## Crystals that contain iridium: density and Young's modulus

We report calculated density and Young's modulus for 9 crystals that contain iridium. Calculations used MACE-MPA-0 in MACE.

| crystal | density (g/cm³) | Young's modulus (GPa) |
|---|---|---|
| PtIrW6 (P4/mmm) | 19.81 | 187.2 |
| Au3Ir2 (Immm) | 19.76 | 124.5 |
| Mn5Ir2Mo (Amm2) | 12.30 | 191.6 |
| ZrIr2MoSi2 (Pmn2_1) | 11.50 | 255.7 |
| TiPt2IrSi4 (Pm) | 10.24 | 171.6 |
| Pd2PtIrSi4 (Pm) | 9.95 | 189.1 |
| CoIrSi2 (Pmc2_1) | 9.80 | 223.8 |
| TiIrO4 (Cmmm) | 7.59 | 192.0 |
| Al8NiAgIr2 (C222) | 6.74 | 119.2 |

Within this table, Young's modulus does not follow density in any evident way.